Crystals of the CsCl type compared by elastic constant C44 and volume per atom

For 10 crystals of the CsCl type the table gives elastic constant C44 and volume per atom. The numbers were calculated with CHGNet 0.3.0, run in the chgnet package. The mean atomic mass is not a calculated result. It follows directly from the formula.

```
crystal,mean atomic mass (u),C44 (GPa),volume per atom (Å³)
FeCo,57.39,110.0,11.388
AlRh,64.95,56.8,13.570
AlPt,111.03,45.9,14.756
MnNi,56.82,45.1,12.394
ZnCu,64.46,30.6,12.951
LuMg,99.64,23.9,25.966
HfRu,139.78,21.7,17.114
ScRu,73.01,18.5,16.553
HfPt,186.79,16.0,18.472
LiIn,60.88,7.0,19.645
```

A larger volume per atom usually comes with a lower elastic constant C44 here, with some exceptions. The trend fails for AlRh and MnNi. AlRh leads in volume per atom, 13.570 Å³ to 12.394 Å³, and yet its elastic constant C44 of 56.8 GPa is higher than the 45.1 GPa of MnNi. Compare AlPt with ZnCu as well. The volume per atom is larger for AlPt, 14.756 Å³ against 12.951 Å³, yet the elastic constant C44 of AlPt is higher: 45.9 GPa against 30.6 GPa for ZnCu. The elastic constant C44 spans from LiIn, at 7.0 GPa, to FeCo, at 110.0 GPa.